Crystals that contain sulfur: effective hole mass, band gap and effective electron mass

For 21 crystals that contain sulfur, the effective hole mass, band gap and effective electron mass were calculated with r2SCAN in VASP. The results are listed in the table below. The mean atomic mass follows from the formula of each crystal and therefore does not depend on the calculations.

| crystal | hole mass (mₑ) | mean atomic mass (u) | band gap (eV) | electron mass (mₑ) |
|---|---|---|---|---|
| Mg5CdSe4S2 (Cm) | 0.63 | 51 | 3.1 | 0.231 |
| CdHgS2 (Pmc2_1) | 0.24 | 94 | 0.7 | 0.082 |
| AlAgSeS (I2_12_12_1) | 1.04 | 61 | 2.1 | 0.208 |
| K2S3 (Cmc2_1) | 2.81 | 35 | 1.6 | 0.598 |
| CdS (wurtzite) | 0.40 | 72 | 1.6 | 0.156 |
| AlInS3 (Cc) | 1.40 | 48 | 2.2 | 0.329 |
| Al4Cd2S7O (R3m) | 0.81 | 41 | 1.4 | 0.270 |
| MnSO4 (Cmcm) | 1.29 | 25 | 2.7 | 1.655 |
| Cu2ZnSnS4 (I-4) | 0.32 | 55 | 0.5 | 0.118 |
| Zn3Cd2HgS6 (P1) | 0.40 | 68 | 1.7 | 0.163 |
| BeCd2SeS2 (P3m1) | 0.39 | 63 | 1.4 | 0.178 |
| Mg3Zn3Se4S2 (P-4m2) | 0.53 | 54 | 2.6 | 0.193 |
| MgCdC2S6 (R-3) | 1.13 | 35 | 1.1 | 0.537 |
| ZnHg3S4 (P6_3mc) | 0.16 | 99 | 0.4 | 0.054 |
| Zn3Cd2SeS4 (Cm) | 0.38 | 63 | 1.9 | 0.162 |
| BaPdS3 (P6_3/mmc) | 0.74 | 68 | 0.3 | 0.444 |
| Hf2As2S (P-3m1) | 0.31 | 108 | 0.7 | 0.364 |
| In2Cu2TeS3 (C2) | 0.27 | 73 | 0.4 | 0.071 |
| Zr3HfS8 (P-4m2) | 0.43 | 59 | 1.2 | 0.235 |
| Mg6TeSe3S2 (P3m1) | 0.51 | 48 | 2.0 | 0.240 |
| CuSiSbS (R3m) | 0.29 | 61 | 0.4 | 0.232 |

In most of the table, where the effective hole mass is larger, the effective electron mass is larger as well. Mg3Zn3Se4S2 and Hf2As2S run against this tendency. Although the effective hole mass of Mg3Zn3Se4S2 is larger, 0.53 mₑ as against 0.31 mₑ, its effective electron mass (0.193 mₑ) is smaller than that of Hf2As2S (0.364 mₑ). No crystal in the table exceeds the effective electron mass of MnSO4, which is 1.655 mₑ, and none falls below that of ZnHg3S4, which is 0.054 mₑ.